**Results for crystals that contain strontium: band gaps**

Here are 8 crystals that contain strontium with their band gaps, calculated with TASK using VASP. Before these calculations, I relaxed the structures with PBEsol. The average atomic mass column needs no calculation beyond the formula itself.

| crystal | mean atomic mass (u) | band gap (eV) |
|---|---|---|
| Sr3As2 (P-3m1) | 82.5 | 1.50 |
| Sr3As2 (Immm) | 82.5 | 1.54 |
| Sr3As2 (Fdd2) | 82.5 | 2.33 |
| Sr3As2 (R-3c) | 82.5 | 2.55 |
| SrTiO3 (Amm2) | 36.7 | 2.78 |
| BaSrTi2O6 (Pmm2) | 41.7 | 2.86 |
| SrO (rock salt) | 51.8 | 4.88 |
| SrHfO3 (R-3c) | 62.8 | 5.62 |

SrHfO3 has the largest band gap in the table, at 5.62 eV, and Sr3As2 (P-3m1) the smallest, at 1.50 eV. Where the mean atomic mass is higher, the band gap tends to be smaller. SrHfO3 doesn't follow this. Its mean atomic mass is higher than that of SrTiO3 (62.8 u against 36.7 u), yet its band gap, 5.62 eV, is larger than the 2.78 eV of SrTiO3. The 4 crystals that contain oxygen have a mean band gap of 4.04 eV, and the others one of 1.98 eV.